## Crystals of space group P4/mmm that contain chlorine: longitudinal speed of sound, entropy at 298 K, linear thermal expansion coefficient at 300 K and Debye temperature

The following table holds 9 crystals of space group P4/mmm that contain chlorine. For each of them the longitudinal speed of sound, entropy at 298 K, linear thermal expansion coefficient at 300 K and Debye temperature were calculated with PBEsol, and the program used was Quantum ESPRESSO.

| crystal | longitudinal speed of sound (km/s) | entropy at 298 K (J/(K·mol of atoms)) | linear thermal expansion at 300 K (×10⁻⁶/K) | elastic Debye temperature (K) |
|---|---|---|---|---|
| K2HCl | 4.27 | 35 | 39.9 | 269.2 |
| K2NiCl4 | 3.35 | 37 | 43.3 | 212.1 |
| K2PtCl4 | 2.73 | 39 | 42.6 | 169.6 |
| Na2BrCl | 3.91 | 40 | 41.1 | 254.4 |
| RbKCl2 | 3.47 | 45 | 38.0 | 198.7 |
| K2BrCl | 3.46 | 45 | 39.0 | 199.5 |
| Ag2BrCl | 3.25 | 50 | 29.6 | 147.6 |
| CsRbCl2 | 2.84 | 51 | 38.6 | 150.6 |
| Rb2BrCl | 2.82 | 51 | 39.9 | 153.4 |

A clear trend appears in Na2BrCl 40 J/(K·mol of atoms), K2BrCl 45 J/(K·mol of atoms), Rb2BrCl 51 J/(K·mol of atoms): as one element moves down its group, the entropy at 298 K goes up at each step. As a rule of thumb, a higher entropy at 298 K goes with a lower Debye temperature in this table, with some exceptions. K2BrCl and K2PtCl4 go against this. Although K2BrCl has the higher entropy at 298 K of the two (45 J/(K·mol of atoms) and 39 J/(K·mol of atoms)), its Debye temperature of 199.5 K is higher than the 169.6 K of K2PtCl4.